# Films with (001) faces: net spin moment per atom, work function and density of states near the Fermi level

Included here are 6 films with (001) faces, each with its net spin moment per atom, work function and density of states near the Fermi level. The calculations were carried out in SIESTA at the vdW-DF-C09 level. All structures were relaxed with PBEsol in an earlier step, and were not relaxed again for these calculations.

```
crystal	crystal structure	film	net moment per atom (μB)	work function (eV)	DOS within 0.2 eV of the Fermi level (states/eV per atom)
Co4Ru(001)	C2/m	5.3 Å	1.2	4.1	1.582
NiAu(001)	C2/m	4.3 Å	0.3	5.2	1.532
FeNi(001)	C2/m	4.3 Å	1.8	4.0	1.039
FeMoSi2(001)	P2_1	4.7 Å	0.6	3.9	0.902
MnB(001)	Pnma	6.1 Å	0.7	4.8	0.790
MnO(001)	rock salt	4.3 Å	2.4	3.0	0.363
```

Sorting the table by net spin moment per atom shows that the work function is mostly smaller where the net spin moment per atom is larger, though not in every case. Co4Ru(001) and FeMoSi2(001) go against this tendency. The net spin moment per atom of Co4Ru(001) is larger (1.2 μB compared with 0.6 μB), but its work function, at 4.1 eV, is larger than the 3.9 eV of FeMoSi2(001). The values of net spin moment per atom span from 0.3 μB (NiAu(001)) up to 2.4 μB (MnO(001)).